The volume per atom, lattice parameter c and lattice parameter b of crystals of space group P2_1/m that contain silicon

For 6 crystals of space group P2_1/m that contain silicon, the volume per atom, lattice parameter c and lattice parameter b were calculated with PBEsol using SIESTA 5.4.2, and the results are collected in the table below. The mean atomic mass requires no calculation. It is obtained from the formula of each crystal.

```
crystal     volume per atom (Å³)  mean atomic mass (u)  c (Å)   b (Å)
TiTaCo2Si2                  12.8                 67.14   6.90  3.6466
NiPdSi2                     13.3                 55.32   5.84  3.3841
TiNbCo2Si2                  12.9                 52.47   6.90  3.6527
TiVCo2Si2                   12.2                 45.47   6.79  3.6161
Ge2SiN4                     11.9                 32.77   7.95  3.0404
Si2GeN4                     11.2                 26.40   7.81  2.9754
```

A tendency can be observed for the lattice parameter b to be larger in crystals whose mean atomic mass is higher, though not without exceptions. Compared with TiNbCo2Si2, TiTaCo2Si2 has the higher mean atomic mass (67.14 u against 52.47 u) and nevertheless the smaller lattice parameter b (3.6466 Å against 3.6527 Å), contrary to the tendency.